Point defects in crystals that contain rhenium and their calculated distance to the site's neighbours and change in volume per atom

For this part of the work we calculated the distance to the site's neighbours and change in volume per atom of 12 point defects in crystals that contain rhenium, using SevenNet-0 as implemented in SevenNet 0.13.0, and the results are collected in the table below.

| crystal | crystal structure | defect | mean distance to neighbours (Å) | change in volume (%) |
|---|---|---|---|---|
| Na5ReO6 | C2/m | 6.67% Mg | 2.17 | -1.6 |
| ThReB4 | Cmmm | Fe-doped, cell of 24 atoms | 2.40 | -1.4 |
| ReB2 | P6_3/mmc | Cr-doped, cell of 24 atoms | 2.23 | -1.2 |
| ReW6 | C2/m | Cr-doped, cell of 28 atoms | 2.67 | -0.6 |
| ReO3 | ReO3 type | N-doped, cell of 32 atoms | 1.86 | 0.0 |
| ReTeS | F-43m | 25% As | 2.48 | 0.1 |
| CsGaRe2O6 | P4/mmm | 8.33% N | 1.85 | 0.4 |
| ReWO6 | Pmma | F-doped, cell of 32 atoms | 2.11 | 0.5 |
| Re7B3 | P6_3mc | 16.7% S | 2.32 | 2.2 |
| Re3MoTe4S4 | R3m | Sb-doped, cell of 48 atoms | 2.69 | 2.3 |
| Re2MoO9 | Cmmm | P-doped, cell of 24 atoms | 2.16 | 5.1 |
| Re2C | P6_3/mmc | 25% Ag | 2.53 | 7.6 |

No consistent trend links the change in volume per atom to the distance to the site's neighbours across these crystals.